## Surface energy and mean nearest-neighbour distance of films with (110) faces

Table 1 lists the surface energy and mean nearest-neighbour distance of 11 films with (110) faces, calculated at the EAM level with LAMMPS.

| crystal | crystal structure | film | surface energy (J/m²) | mean nearest-neighbour distance (Å) |
|---|---|---|---|---|
| Fe5Co2Ni3(110) | P2/m | 8.5 Å | 1.856 | 2.41 |
| FeNi2(110) | I4/mmm | 8.7 Å | 1.883 | 2.43 |
| Co(110) | fcc | 11.2 Å | 2.600 | 2.45 |
| Fe(110) | bcc | 9.9 Å | 1.651 | 2.47 |
| NiPd(110) | P4/mmm | 9.6 Å | 1.644 | 2.59 |
| V(110) | bcc | 12.7 Å | 2.117 | 2.59 |
| Pd(110) | fcc | 7.0 Å | 1.480 | 2.64 |
| Ru(110) | fcc | 5.4 Å | 2.905 | 2.66 |
| WMo(110) | CsCl type | 4.4 Å | 2.367 | 2.68 |
| Nb(110) | bcc | 9.3 Å | 2.038 | 2.77 |
| AgPb(110) | CsCl type | 10.4 Å | 0.519 | 3.03 |

Among the crystals listed, the largest mean nearest-neighbour distance is found for AgPb(110), at 3.03 Å, while Fe5Co2Ni3(110) has the smallest, at 2.41 Å. Comparing the mean nearest-neighbour distance with the surface energy across the table reveals no clear trend. Although their mean nearest-neighbour distances are almost equal, 2.64 Å for Pd(110) and 2.66 Å for Ru(110), the surface energies differ markedly: 1.480 J/m² against 2.905 J/m².